The table below gives the linear thermal expansion coefficient at 300 K, Grüneisen parameter, formation energy and density of 12 crystals that contain mercury. I calculated all values with PET-OMAD-S in UPET 0.3.1.

| crystal | linear thermal expansion at 300 K (×10⁻⁶/K) | Grüneisen parameter at 300 K | formation energy (eV/atom) | density (g/cm³) |
|---|---|---|---|---|
| CdHgSeS (P3m1) | 4.5 | 0.5 | -0.379 | 6.6 |
| Mg2HgS3 (P3m1) | 2.6 | 0.3 | -1.004 | 4.1 |
| In2HgSe4 (I-4) | 8.6 | 0.5 | -0.437 | 6.3 |
| TlHg (CsCl type) | 41.6 | 2.6 | -0.016 | 12.7 |
| MgHgS2 (P3m1) | 4.0 | 0.4 | -0.800 | 5.0 |
| Cd2HgS3 (Imm2) | 3.8 | 0.4 | -0.482 | 5.8 |
| LiHgP (half-Heusler) | 22.3 | 1.9 | -0.328 | 7.1 |
| LiHg (CsCl type) | 39.0 | 2.0 | -0.429 | 10.0 |
| Cd3HgS4 (Cm) | 2.1 | 0.2 | -0.521 | 5.6 |
| MgHgS2 (R3m) | 1.4 | 0.1 | -0.798 | 5.0 |
| Rb2HgSnTe4 (I-42m) | 33.6 | 1.4 | -0.556 | 5.9 |
| Ga2HgS4 (I-4) | 7.4 | 0.5 | -0.583 | 5.0 |

A larger linear thermal expansion coefficient at 300 K usually goes together with a larger Grüneisen parameter in this table. Rb2HgSnTe4 does not fit this tendency: its linear thermal expansion coefficient at 300 K is larger than that of LiHgP (33.6 ×10⁻⁶/K against 22.3 ×10⁻⁶/K), yet its Grüneisen parameter is smaller (1.4 against 1.9).